Calculated formation energies for crystals of two elements

Using the unnamed code with LDA, the formation energies of 9 crystals of two elements were calculated, and they are listed in the following table. The mean atomic mass is taken from the formula, so it is not an output of the calculations.

| crystal | structure | formation energy (eV/atom) | mean atomic mass (u) |
|---|---|---|---|
| SrTe | CsCl type | −1.57 | 108 |
| GaSb | rock salt | 0.03 | 96 |
| Rh2Ge | Pnma | −0.48 | 93 |
| BaS | CsCl type | −2.06 | 85 |
| BaO | zinc blende | −2.74 | 77 |
| NiAl | CsCl type | −0.70 | 43 |
| SrO2 | Pnma | −2.20 | 40 |
| KF | CsCl type | −2.86 | 29 |
| V2O5 | Pmmn | −2.55 | 26 |

The highest formation energy belongs to GaSb, at 0.03 eV/atom, while KF has the lowest, at −2.86 eV/atom. The formation energy and the mean atomic mass tend to rise together: a higher formation energy usually goes with a higher mean atomic mass. An exception is Rh2Ge, whose formation energy of −0.48 eV/atom is higher than that of SrTe (−1.57 eV/atom), while its mean atomic mass, 93 u, is lower than that of SrTe, 108 u. Likewise, NiAl has a higher formation energy than BaS (−0.70 eV/atom and −2.06 eV/atom), while its mean atomic mass is lower, with 43 u compared with 85 u. On average, the formation energy is −2.50 eV/atom for the 3 crystals that contain oxygen and −1.27 eV/atom for the rest.